This table covers 13 crystals that contain silver and gives electron mean free path at 300 K, Drude plasma energy and c-axis product of resistivity and mean free path for each. The values come from r2SCAN calculations run in the unnamed code.

| crystal | electron mean free path at 300 K (nm) | Drude plasma energy (eV) | c-axis product of resistivity and mean free path (×10⁻¹⁶ Ω m²) |
|---|---|---|---|
| Al3Ag (I4/mmm) | 11.90 | 10.3 | 7.43 |
| Cu5Ag (P4/mmm) | 34.27 | 8.7 | 7.84 |
| Ag2O (CdI2 type) | 3.54 | 4.6 | 11.44 |
| SrAg2Ge2 (I4/mmm) | 12.75 | 5.3 | 12.65 |
| Al3Ni2Ag (P4/mmm) | 16.97 | 7.0 | 9.73 |
| Cu2Ag (I4/mmm) | 31.91 | 8.7 | 8.17 |
| Al2Cu3Ag (P3m1) | 15.48 | 7.4 | 9.84 |
| In3NiAg (P3m1) | 17.26 | 5.3 | 21.88 |
| Ti2Ag (I4/mmm) | 7.44 | 4.0 | 10.85 |
| AlAg5 (P-62m) | 23.80 | 7.6 | 9.14 |
| InAg2Au (P4/mmm) | 14.78 | 8.5 | 10.61 |
| AgPt3 (I4/mmm) | 5.70 | 5.2 | 9.14 |
| Ag2F (CdI2 type) | 15.86 | 4.8 | 100.71 |

The Drude plasma energy of Al3Ag is the highest here, at 10.3 eV. That of Ti2Ag is the lowest, at 4.0 eV. Crystals with a higher Drude plasma energy tend to have a smaller c-axis product of resistivity and mean free path. One exception is InAg2Au. Its Drude plasma energy is higher than that of AgPt3, 8.5 eV against 5.2 eV. Yet its c-axis product of resistivity and mean free path is larger, 10.61 ×10⁻¹⁶ Ω m² against 9.14 ×10⁻¹⁶ Ω m².